## Table of maximum shift of a host atom and density of states near the Fermi level for a set of point defects in crystals that contain carbon

For this screening we calculated the maximum shift of a host atom and density of states near the Fermi level of 7 point defects in crystals that contain carbon using r2SCAN as implemented in VASP, and the results are collected in the table.

```
crystal      crystal structure                                             defect  max. shift of a host atom (Å)  DOS within 0.4 eV of the Fermi level (states/eV per atom)
Si2GeC                     R3m                       Ge vacancy, cell of 27 atoms                          0.498                                                      0.115
Si2Ge3C                   P3m1                 Si-on-C antisite, cell of 24 atoms                          0.284                                                      0.091
Zr2CS                 P6_3/mmc                       Zr vacancy, cell of 31 atoms                          0.125                                                      0.240
NbSiC2                  P6_3mc                   O interstitial, cell of 33 atoms                          0.103                                                      0.336
Ti2Ta2NbVC6               Amm2          C vacancy (site 3 of 6), cell of 23 atoms                          0.091                                                      0.365
Zr3HfCN3                   R3m  Hf-on-Zr antisite (site 3 of 3), cell of 32 atoms                          0.031                                                      0.258
Nb2CN                     Imm2                  N-on-C antisite, cell of 32 atoms                          0.013                                                      0.449
```

The N-on-C antisite in Nb2CN stands out with the highest density of states near the Fermi level in the table (0.449 states/eV per atom), and the Si-on-C antisite in Si2Ge3C has the lowest density of states near the Fermi level (0.091 states/eV per atom). On the whole, the maximum shift of a host atom and the density of states near the Fermi level run against each other: where the maximum shift of a host atom is larger, the density of states near the Fermi level tends to be lower. Compare the Ge vacancy in Si2GeC with the Si-on-C antisite in Si2Ge3C: the maximum shift of a host atom is larger for the Ge vacancy in Si2GeC (0.498 Å against 0.284 Å), while the density of states near the Fermi level is higher (0.115 states/eV per atom against 0.091 states/eV per atom). The 3 crystals that contain niobium have a mean density of states near the Fermi level of 0.383 states/eV per atom, compared with 0.176 states/eV per atom for the rest.